### Calculated maximum zone-centre phonon frequency without LO shift and mean nearest-neighbour distance for crystals that contain copper

The table lists the maximum zone-centre phonon frequency without LO shift and mean nearest-neighbour distance of 18 crystals that contain copper, calculated with r2SCAN in the unnamed code.

| crystal | structure | max. phonon at Γ, no LO shift (cm⁻¹) | mean nearest-neighbour distance (Å) |
|---|---|---|---|
| InCuTe2 | P-4m2 | 178 | 2.65 |
| TaCu2W | Heusler | 179 | 2.64 |
| ThCu2 | P6/mmm | 191 | 2.70 |
| CuAu3Sn4 | P-3m1 | 209 | 2.73 |
| CaCuSe2 | P4/mmm | 236 | 2.59 |
| NbCu2Ir | P4/mmm | 237 | 2.62 |
| Cu3Pd | I4/mmm | 244 | 2.59 |
| TiCu | R-3m | 250 | 2.70 |
| CaCuAs | P6_3/mmc | 250 | 2.64 |
| CdCu2PbTeS3 | Cm | 280 | 2.41 |
| ThNaCuS3 | Cmcm | 315 | 2.51 |
| In2CuAgS4 | I-4 | 319 | 2.39 |
| CuInS2 | R3m | 343 | 2.35 |
| Cu2ZnSnS4 | I-4 | 344 | 2.32 |
| Cu2GeS3 | Imm2 | 397 | 2.25 |
| TlCu2BSe4 | I-4 | 509 | 2.25 |
| CuCSN | P6_3mc | 2207 | 1.47 |
| CuCNO | P6_3mc | 2409 | 1.35 |

At the top of the range of mean nearest-neighbour distance is CuAu3Sn4 with 2.73 Å. At the bottom is CuCNO with 1.35 Å. On the whole, the maximum zone-centre phonon frequency without LO shift is lower where the mean nearest-neighbour distance is larger. Against this tendency, TiCu has a larger mean nearest-neighbour distance than CaCuSe2 (2.70 Å against 2.59 Å) and still a higher maximum zone-centre phonon frequency without LO shift (250 cm⁻¹ against 236 cm⁻¹). A second exception involves CuAu3Sn4 and InCuTe2. CuAu3Sn4 has the larger mean nearest-neighbour distance (2.73 Å against 2.65 Å), yet its maximum zone-centre phonon frequency without LO shift of 209 cm⁻¹ is higher than the 178 cm⁻¹ found for InCuTe2.